Values of mean nearest-neighbour distance and formation energy for 12 crystals that contain tantalum are given below. They were calculated with UPET 0.3.1 at the PET-MAD-S 1.6 level.

| crystal | structure | mean nearest-neighbour distance (Å) | formation energy (eV/atom) |
|---|---|---|---|
| Ta2NbCN2 | Amm2 | 2.1022 | -1.0193 |
| TaNb3VN5 | R3m | 2.1518 | -1.1144 |
| ZrTaN2 | P-6 | 2.1611 | -1.5047 |
| TaMoN2 | P-3m1 | 2.2027 | -0.8013 |
| Ta3NbC4 | R-3m | 2.2289 | -0.7253 |
| TaNb2C3 | P-3m1 | 2.2363 | -0.7096 |
| ZrTaCN | R3m | 2.2390 | -1.2659 |
| Ta2Se5 | Cmmm | 2.4888 | -0.5066 |
| TiTa2Si2 | P4/mbm | 2.4981 | -0.7183 |
| Ta3Ga2 | P4/mbm | 2.5496 | -0.3474 |
| ZrTa3Si4 | Pmm2 | 2.6146 | -0.3040 |
| TaW4Mo3 | Cmmm | 2.7315 | -0.0282 |

A higher formation energy tends to go with a larger mean nearest-neighbour distance. This is a tendency, not a strict rule. TaMoN2 and ZrTaCN go against this tendency. TaMoN2 has the higher formation energy of the two (-0.8013 eV/atom against -1.2659 eV/atom). Yet its mean nearest-neighbour distance is smaller: 2.2027 Å against 2.2390 Å. The mean nearest-neighbour distance ranges from 2.1022 Å for Ta2NbCN2 to 2.7315 Å for TaW4Mo3.